## Change in volume per atom and distance to the site's neighbours in a set of point defects in crystals that contain rubidium

I used GPAW with PBE to calculate the change in volume per atom and distance to the site's neighbours of 7 point defects in crystals that contain rubidium, and the table lists the results.

```
crystal   crystal structure                                              defect  change in volume (%)  mean distance to neighbours (Å)
RbScCdN2              P-4m2                                              25% Ti                 0.739                           2.0503
RbScO2             P6_3/mmc  12.5% Ca, −4.5% biaxial strain in the (0001) plane                 0.727                           2.2594
Rb2SnBr6              Fm-3m                                            16.7% Te                 0.562                           2.7968
RbCuTe               P4/nmm       25% Zn, +1% biaxial strain in the (001) plane                 0.127                           2.8205
RbCdF3     cubic perovskite                           K-doped, cell of 40 atoms                −0.291                           3.1478
RbBi2           cubic Laves                                            6.25% Cd                −1.561                           3.3668
Rb2MnS2                Ibam                                            12.5% Ba                −2.678                           3.4682
```

If the crystals are ranked by distance to the site's neighbours, the ranking by change in volume per atom is that same list read backwards. At 3.4682 Å, the distance to the site's neighbours of Rb2MnS2 with 12.5% Ba is the largest in the set. The smallest distance to the site's neighbours belongs to RbScCdN2 with 25% Ti, with 2.0503 Å.